Point defects in crystals that contain selenium, maximum atomic spin moment and defect formation energy from calculation

The maximum atomic spin moment and defect formation energy of 8 point defects in crystals that contain selenium were calculated with r2SCAN in the unnamed code and are tabulated below.

| crystal | crystal structure | defect | max. spin moment of an atom (μB) | defect formation energy (eV) |
|---|---|---|---|---|
| ScSbTe2Se | – | Te-on-Sb antisite, sheet, cell of 35 atoms | 0.202 | 1.3 |
| ZnAl2Se4 | I-4 | Al vacancy (site 1 of 2), cell of 34 atoms | 0.243 | 4.4 |
| Zn4CdTeSe4 | R3m | Se vacancy (site 1 of 4), cell of 29 atoms | 0.000 | 3.4 |
| ZnAlInSe4 | I-4 | Al vacancy, cell of 34 atoms | 0.342 | 5.5 |
| CaFeSeO | Pnma | Ca vacancy, cell of 31 atoms | 3.526 | 4.4 |
| MgMnCr4Se8 | F-43m | Mg interstitial, cell of 29 atoms | 4.287 | 0.2 |
| Mg2Zn4Te5Se | P3m1 | Zn-on-Te antisite (site 5 of 5), cell of 36 atoms | 0.215 | 4.1 |
| CaSeO4 | I4_1/a | Se vacancy, cell of 23 atoms | 0.371 | 6.6 |

The maximum atomic spin moment ranges from 0.000 μB for the Se vacancy in Zn4CdTeSe4 to 4.287 μB for the Mg interstitial in MgMnCr4Se8. No consistent connection between maximum atomic spin moment and defect formation energy appears in the table. The mean maximum atomic spin moment is 0.200 μB for the 4 crystals that contain zinc and 2.096 μB for the remainder.

All defects are neutral. Their energies are given for atoms exchanged with the pure elements.